# A table of crystals of four elements with their density of states near the Fermi level and formation energy

The table below lists the density of states near the Fermi level and formation energy of 10 crystals of four elements, as calculated with r2SCAN+rVV10 in the unnamed plane-wave code. Unlike the other columns, the mean atomic mass is not calculated but obtained from the formula of each crystal.

```
crystal,DOS within 0.2 eV of the Fermi level (states/eV per atom),formation energy (eV/atom),mean atomic mass (u)
AuPdSn6Bi2 (C2),0.4,-0.07,143.36
Pt2TeSe2S (P3m1),0.2,-0.41,117.96
NiPtSiGe (P2_1/m),0.3,-0.49,88.62
InNi4Sn2Sb (I4/mmm),0.6,0.14,88.60
Ge2TeSe2S (P3m1),0.4,-0.12,77.14
ZrNbPb2O6 (Fm-3m),0.4,-2.46,69.45
Ba2TiTaO6 (Fm-3m),0.2,-3.41,59.95
SrLaNb2O6 (I-42m),0.4,-3.12,50.83
Sr2ZrNbO6 (P4/mmm),0.2,-3.36,45.54
ScTi2BiO6 (R3),0.3,-2.84,44.57
```

In most cases, the crystals whose formation energy is higher are also those whose mean atomic mass is higher. One exception is ScTi2BiO6. Its formation energy of −2.84 eV/atom exceeds the −3.41 eV/atom of Ba2TiTaO6, while its mean atomic mass, at 44.57 u, is lower than that of Ba2TiTaO6, at 59.95 u.